This record gives calculated density and volume per atom for 12 crystals of space group R3m. The calculations were run in MACE with MACE-MPA-0.

```
crystal    density (g/cm³)  volume per atom (Å³)
ScAlMgO4              3.43                 11.07
NaTiBrN               4.10                 16.66
Zn3Cd2S5              4.29                 22.52
Si3Ge7                4.39                 22.39
Sn4Te3S5              5.04                 27.94
Ga3In4As7             5.20                 27.20
SrCaRh3O8             5.26                 13.70
Ga2B2Sb3P             5.39                 21.46
Sc2In2BN5             5.99                 11.10
CrAgTe2               6.44                 26.76
Ta2Si3C5              6.95                 12.10
HfVCN                10.06                 10.54
```

- The upper end of the density range was 10.06 g/cm³, for HfVCN. The lower end was 3.43 g/cm³, for ScAlMgO4.
- Across these crystals, the density gave no useful indication of the volume per atom.
- For reference, density equals mean atomic mass over volume per atom. Taking the mass in u and the volume in Å³, a factor of 1.6605 converted the result to g/cm³.
- A pair with almost equal density but distinct volume per atom was Ga3In4As7 and SrCaRh3O8: 5.20 g/cm³ and 5.26 g/cm³, against 27.20 Å³ and 13.70 Å³.